Listed here are minimum direct gaps for 12 crystals that contain indium. The values were obtained from calculations with HSE06 in the unnamed code. The calculations were performed on structures relaxed in advance with PBE. Values of mean atomic mass are taken from the formula and were not calculated.

| crystal | structure | minimum direct gap (eV) | mean atomic mass (u) |
|---|---|---|---|
| Al3InO6 | R-3 | 5.315 | 29.2 |
| ScInO3 | R3c | 4.185 | 41.6 |
| Sc2AlGaInN5 | Cm | 3.184 | 37.1 |
| YScInN3 | P3m1 | 3.182 | 48.5 |
| Sc4In3N7 | C2/m | 2.877 | 44.5 |
| Zn4AlInO7 | P6_3/mmc | 2.877 | 39.6 |
| Sc4Al3InN8 | C2/m | 2.604 | 30.5 |
| InCuO2 | P6_3/mmc | 2.416 | 52.6 |
| AlIn2P3 | P3m1 | 1.823 | 58.3 |
| ScInN2 | P4/nmm | 1.716 | 46.9 |
| GaIn4As2P3 | I-4m2 | 0.822 | 77.2 |
| AlIn2Sb3 | P3m1 | 0.535 | 103.7 |

The minimum direct gap ranges from 0.535 eV for AlIn2Sb3 to 5.315 eV for Al3InO6. Crystals with a higher mean atomic mass mostly have a smaller minimum direct gap. One exception is given by ScInO3 and Sc4Al3InN8, with values of mean atomic mass of 41.6 u and 30.5 u and values of minimum direct gap of 4.185 eV and 2.604 eV. Here the crystal with the higher mean atomic mass, ScInO3, has the larger minimum direct gap. Among the listed crystals, 4 contain oxygen. Their mean minimum direct gap is 3.698 eV, compared with 2.093 eV for the rest.